For 10 crystals of three elements, the density of states near the Fermi level and Fermi velocity were calculated with PBE using CP2K. The results are collected in the following table. All calculations were performed on structures that had been relaxed beforehand with rev-vdW-DF2. The mean atomic mass listed in the table is not a result of the calculations but follows directly from the chemical formula.

```
crystal  structure  DOS within 0.2 eV of the Fermi level (states/eV per atom)  mean atomic mass (u)  mean Fermi velocity (×10⁵ m/s)
CdSnSe2       P4mm                                                       0.21                  97.3                           4.381
CdSnTe2       P4mm                                                       0.39                 121.6                           4.579
ZnSiN2       P-6m2                                                       0.39                  30.4                           3.543
InCuSi        I4mm                                                       0.41                  68.8                          10.337
InAgSi        I4mm                                                       0.42                  83.6                          10.085
GaBSb2       P-6m2                                                       0.44                  81.0                           8.253
GeSnTe2       P4mm                                                       0.44                 111.6                           5.151
InNiSi        I4mm                                                       0.54                  67.2                           7.777
MnFeSe2      P-4m2                                                       0.56                  67.2                           3.295
NbBiCl        P3m1                                                       0.56                 112.4                           4.292
```

- For the crystals listed, the density of states near the Fermi level gives no reliable indication of the Fermi velocity.
- The highest Fermi velocity in the table belongs to InCuSi (10.337 ×10⁵ m/s), the lowest to MnFeSe2 (3.295 ×10⁵ m/s).
- Among the crystals in the table, 3 contain indium. Their mean Fermi velocity is 9.400 ×10⁵ m/s, while that of the rest is 4.785 ×10⁵ m/s.